SIESTA was used with AM05 to calculate the maximum gap near the Fermi level and maximum atomic spin moment of the 11 point defects in crystals that contain scandium tabulated below. Geometry relaxation was done separately with PBEsol, and the resulting structures were used as they stood.

| crystal | crystal structure | defect | max. gap near the Fermi level (eV) | max. spin moment of an atom (μB) |
|---|---|---|---|---|
| ScTaO4 | P2/c | C-doped, cell of 24 atoms | 1.29 | 1.358 |
| ScAlO3 | R32 | Ti-doped, cell of 40 atoms | 3.40 | 0.689 |
| ScGaN2 | P3m1 | Ga vacancy, cell of 35 atoms | 1.66 | 0.666 |
| ScZnAlO4 | R3m | Cu-doped, −3% biaxial strain in the (0001) plane, cell of 28 atoms | 2.53 | 0.553 |
| Cs2ScAgCl6 | Fm-3m | Cl vacancy, cell of 29 atoms | 1.70 | 0.549 |
| MgSc2O4 | spinel | Sc vacancy, cell of 27 atoms | 3.63 | 0.453 |
| Sc2AlGaO6 | R3 | Pb-doped, cell of 40 atoms | 1.89 | 0.245 |
| ScAl2N3 | P6_3mc | Hg-doped, cell of 36 atoms | 2.66 | 0.237 |
| ScGa2InO6 | P-3m1 | Cd-doped, cell of 30 atoms | 1.89 | 0.228 |
| ScZnInO4 | R3m | Zn-on-In antisite, cell of 28 atoms | 2.02 | 0.123 |
| ScGaCu2O4 | P-3m1 | Cu-on-Sc antisite, cell of 32 atoms | 0.73 | 0.033 |

There is no discernible trend connecting maximum atomic spin moment with maximum gap near the Fermi level in this set. The largest maximum gap near the Fermi level in the table belongs to the Sc vacancy in MgSc2O4 (3.63 eV), and the smallest to the Cu-on-Sc antisite in ScGaCu2O4 (0.73 eV).